### Point defects in crystals that contain oxygen: maximum atomic spin moment, distance to the site's neighbours and maximum gap near the Fermi level

The table below lists the maximum atomic spin moment, distance to the site's neighbours and maximum gap near the Fermi level of 8 point defects in crystals that contain oxygen, calculated with PBEsol in the unnamed plane-wave code.

```
crystal      crystal structure                                          defect  max. spin moment of an atom (μB)  mean distance to neighbours (Å)  max. gap near the Fermi level (eV)
ZnSi2SnO7                   C2                       B-doped, cell of 33 atoms                              0.31                           1.4736                                 2.7
SnO2                      Pbcn                                          25% Mn                              2.49                           1.9124                                 1.2
Ta2O5                     Cmmm  10% N, +0.8% biaxial strain in the (001) plane                              0.49                           1.9382                                 1.1
SrTiO3                  I4/mcm                       N-doped, cell of 40 atoms                              0.43                           1.9412                                 1.5
SiO2                  P4_12_12                                          25% Au                              0.21                           1.9428                                 2.2
Ta3NbN4O4                   Cm                                         12.5% C                              0.30                           1.9932                                 1.4
TaNbAl2N4O2                 P1                      Si-doped, cell of 30 atoms                              0.19                           2.4769                                 0.6
LaAlO3                    R-3c                      Zr-doped, cell of 40 atoms                              0.33                           2.6061                                 3.1
```

- The maximum gap near the Fermi level ranges from 0.6 eV for Si-doped TaNbAl2N4O2 to 3.1 eV for Zr-doped LaAlO3.
- Plotted against each other, the maximum gap near the Fermi level and the distance to the site's neighbours of these crystals scatter without a clear trend.
- Separating out the 3 crystals that contain tantalum gives a mean maximum gap near the Fermi level of 1.0 eV for that group and 2.1 eV for the remainder.